Calculations with PBE in the unnamed code gave the density and volume per atom of 11 crystals that contain sulfur, which are listed in the table. The mean atomic mass was worked out from the formula and was not part of the computed results.

```
crystal  structure  density (g/cm³)  mean atomic mass (u)  volume per atom (Å³)
Li3S2       P6/mmm            0.863                 16.99                  32.7
SiS2         Im-3m            1.326                 30.74                  38.5
In3PS3        P6mm            4.918                 67.37                  22.8
Na3S2        P-3m1            1.900                 26.62                  23.3
SiS3        I4/mmm            2.659                 31.07                  19.4
SbS2          Cmcm            4.388                 61.96                  23.4
CaS2          Cmmm            2.539                 34.73                  22.7
Be4S         Pm-3m            1.733                 13.62                  13.1
CdS           Fdd2            5.105                 72.23                  23.5
Y2GeS       I4/mmm            3.285                 70.63                  35.7
YGaS      P4_2/mmc            4.637                 63.56                  22.8
```

Knowing the volume per atom of a crystal here gave no clear indication of its mean atomic mass. A close match in volume per atom (23.3 Å³ for Na3S2, 23.4 Å³ for SbS2) did not carry over to the mean atomic mass, which was 26.62 u and 61.96 u respectively. SiS2 came out with the largest volume per atom (38.5 Å³), while Be4S had the smallest (13.1 Å³).